Comparing volume per atom, elastic constant C44, transverse speed of sound and Poisson's ratio in crystals of space group Pm-3m that contain oxygen

What the table holds is the volume per atom, elastic constant C44, transverse speed of sound and Poisson's ratio of 10 crystals of space group Pm-3m that contain oxygen, and every value comes from a PET-OMat-S calculation run in UPET 0.3.1.

| crystal | volume per atom (Å³) | C44 (GPa) | transverse speed of sound (km/s) | Poisson's ratio |
|---|---|---|---|---|
| CdCu3O4 | 10.8 | 26.7 | 1.81 | 0.4296 |
| CdSn3O4 | 16.0 | 27.6 | 2.13 | 0.3443 |
| SbO | 17.0 | 21.5 | 2.32 | 0.3483 |
| Ba3SrO4 | 21.1 | 36.3 | 2.63 | 0.2678 |
| SrCd3O4 | 14.7 | 48.7 | 2.67 | 0.3013 |
| SrEu3O4 | 16.7 | 60.2 | 2.91 | 0.2283 |
| Ca3TaO4 | 13.0 | 47.8 | 3.31 | 0.2756 |
| SrCo3O4 | 12.1 | 60.3 | 3.38 | 0.2898 |
| NbO | 12.9 | 98.9 | 4.23 | 0.2787 |
| TiO | 11.3 | 99.3 | 5.15 | 0.2546 |

If we look down the Poisson's ratio column, CdCu3O4 has the highest Poisson's ratio, 0.4296, while SrEu3O4 has the lowest Poisson's ratio, 0.2283. On the whole, Poisson's ratio and transverse speed of sound pull in opposite directions, in the sense that crystals whose Poisson's ratio is higher mostly have a lower transverse speed of sound. Take SrCo3O4 and Ba3SrO4, though. The Poisson's ratio of SrCo3O4 is higher, 0.2898 to 0.2678, but its transverse speed of sound, at 3.38 km/s, is higher than the 2.63 km/s of Ba3SrO4. Next, NbO and SrEu3O4 give us one more exception. Even though NbO has the higher Poisson's ratio (0.2787, compared with 0.2283 for SrEu3O4), the transverse speed of sound of NbO is higher, at 4.23 km/s against 2.91 km/s. The 3 crystals that contain cadmium have a mean Poisson's ratio of 0.3584, and the rest a mean of 0.2776.